For 9 films with (111) faces, the mean nearest-neighbour distance and density of states near the Fermi level were computed with VASP 6.6.1 using PBEsol. The values are collected in the table below.

```
crystal         crystal structure                     film  mean nearest-neighbour distance (Å)  DOS within 0.2 eV of the Fermi level (states/eV per atom)
Pt(111)                       fcc                   11.4 Å                                2.758                                                        2.0
InAg3(111)             Cu3Au type                    7.2 Å                                2.904                                                        0.5
TiTa6(111)                      –  13 Å, Ti at the surface                                2.720                                                        1.4
Ni3Mo2Si4(111)                  –   9 Å, Mo at the surface                                2.312                                                        0.6
W(111)                        bcc                    6.4 Å                                2.620                                                        0.9
Be2B(111)            antifluorite                    7.9 Å                                1.922                                                        0.2
Zr(111)                       fcc                   12.9 Å                                3.071                                                        1.4
Mg3Cd(111)             Cu3Au type                    5.1 Å                                3.104                                                        0.4
Ir3Mo(111)             Cu3Au type                    8.9 Å                                2.614                                                        0.7
```

No crystal in the table exceeds Pt(111) in density of states near the Fermi level (2.0 states/eV per atom), and none falls below Be2B(111) (0.2 states/eV per atom). No clear relation between density of states near the Fermi level and mean nearest-neighbour distance emerges from this table.